## Point defects in crystals that contain scandium and their computed maximum atomic spin moment and gap between filled and empty levels

For 13 point defects in crystals that contain scandium, the following table gives the maximum atomic spin moment and gap between filled and empty levels. These values come from calculations with LDA, carried out in VASP. The structures used here were not relaxed with the same method but had been relaxed beforehand with r2SCAN.

| crystal | crystal structure | defect | max. spin moment of an atom (μB) | gap between filled and empty levels (eV) |
|---|---|---|---|---|
| ScNbO4 | P2/c | Ca-doped, cell of 24 atoms | 0.07 | 0.000 |
| ScAl2InS6 | R3 | Hg-doped, cell of 40 atoms | 0.08 | 0.000 |
| ScTaO4 | P2/c | 25% Hf | 0.10 | 0.000 |
| YSc4N5 | C2/m | Sc vacancy (site 1 of 2), cell of 29 atoms | 0.14 | 0.000 |
| ScAsO4 | I4_1/amd | 16.7% Si | 0.15 | 0.000 |
| ScAl2N3 | Cm | N vacancy (site 1 of 6), cell of 35 atoms | 0.16 | 0.204 |
| Sc3Al4GaN8 | Cm | N vacancy (site 4 of 8), cell of 31 atoms | 0.17 | 0.053 |
| LuScB2O6 | R-3 | Lu vacancy, cell of 39 atoms | 0.26 | 0.000 |
| YScTa2O8 | P2 | H interstitial, cell of 25 atoms | 0.29 | 0.066 |
| ScInN2 | Pmn2_1 | C-doped, cell of 32 atoms | 0.33 | 0.132 |
| ScInSi2O7 | C2 | Sc interstitial, cell of 34 atoms | 0.40 | 0.314 |
| YScSi2O7 | C2 | Ga-doped, cell of 33 atoms | 0.42 | 0.034 |
| Sc2AlInO6 | R3 | In vacancy, cell of 39 atoms | 0.45 | 0.267 |

Crystals with a larger maximum atomic spin moment tend to have a larger gap between filled and empty levels as well, although this is a tendency rather than a strict rule. A counterexample is provided by Ga-doped YScSi2O7, whose maximum atomic spin moment of 0.42 μB is larger than the 0.16 μB of the N vacancy in ScAl2N3, while its gap between filled and empty levels (0.034 eV) is nevertheless smaller than the 0.204 eV of the N vacancy in ScAl2N3. Averaged over the 4 crystals that contain indium, the gap between filled and empty levels comes to 0.178 eV. The remaining crystals give a mean of 0.040 eV.